## Computed formation energy, mean nearest-neighbour distance and Drude plasma energy in crystals that contain germanium

I ran PBEsol calculations in GPAW for 11 crystals that contain germanium, and the table gives the resulting formation energy, mean nearest-neighbour distance and Drude plasma energy. The mean atomic mass did not need a calculation and simply followed from the chemical formula.

| crystal | mean atomic mass (u) | formation energy (eV/atom) | mean nearest-neighbour distance (Å) | Drude plasma energy (eV) |
|---|---|---|---|---|
| LaCu2Ge2 (I4/mmm) | 82.25 | −0.60 | 2.598 | 5.05 |
| V2GeC (C2/m) | 46.63 | −0.48 | 2.154 | 5.13 |
| LaGe2 (I4/mmm) | 94.72 | −0.45 | 2.565 | 5.00 |
| SrCu2Ge2 (I4/mmm) | 71.99 | −0.41 | 2.614 | 5.86 |
| Pd2SiGe (P4/mmm) | 78.39 | −0.35 | 2.617 | 6.83 |
| TaWSi2Ge2 (Cmmm) | 94.37 | −0.30 | 2.669 | 4.37 |
| VWSi2Ge2 (Amm2) | 72.70 | −0.29 | 2.608 | 3.72 |
| TiTaGe2 (P4/mmm) | 93.52 | −0.26 | 2.758 | 5.56 |
| PtIrGe (half-Heusler) | 153.31 | −0.25 | 2.492 | 7.10 |
| CoPtGe (half-Heusler) | 108.88 | −0.19 | 2.425 | 5.38 |
| WMoGe4 (P4/mmm) | 95.05 | −0.15 | 2.674 | 2.88 |

The lowest Drude plasma energy belonged to WMoGe4 (2.88 eV) and the highest Drude plasma energy to PtIrGe (7.10 eV). The mean nearest-neighbour distance did not follow the Drude plasma energy in any clear way here. Taking only the 3 crystals that contain tungsten, I got a mean Drude plasma energy of 3.66 eV. The others gave a mean of 5.74 eV.